Calculations with EAM, performed in LAMMPS 22 Jul 2025, provide the density, mean nearest-neighbour distance and longitudinal speed of sound of the 8 crystals of space group P6_3/mmc shown below. Values of the mean atomic mass come from the chemical formula alone and are not outputs of the calculations.

| crystal | density (g/cm³) | mean atomic mass (u) | mean nearest-neighbour distance (Å) | longitudinal speed of sound (km/s) |
|---|---|---|---|---|
| Mg | 1.78 | 24.30 | 3.178 | 5.91 |
| Al | 2.66 | 26.98 | 2.839 | 6.28 |
| CoCu3 | 8.81 | 62.39 | 2.525 | 4.81 |
| TiAg3 | 8.88 | 92.87 | 2.894 | 4.15 |
| Ni2Mo | 9.24 | 71.11 | 2.494 | 5.06 |
| Pd | 11.96 | 106.42 | 2.744 | 4.66 |
| Ag3Pt | 13.40 | 129.67 | 2.808 | 3.79 |
| Au | 19.23 | 196.97 | 2.880 | 3.25 |

Among these crystals, Al shows the highest longitudinal speed of sound (6.28 km/s), while Au shows the lowest (3.25 km/s). There is a general tendency for the mean atomic mass to be lower when the longitudinal speed of sound is higher. Compared with Mg, Al has a higher longitudinal speed of sound (6.28 km/s versus 5.91 km/s) but a higher mean atomic mass (26.98 u versus 24.30 u), contrary to the general pattern.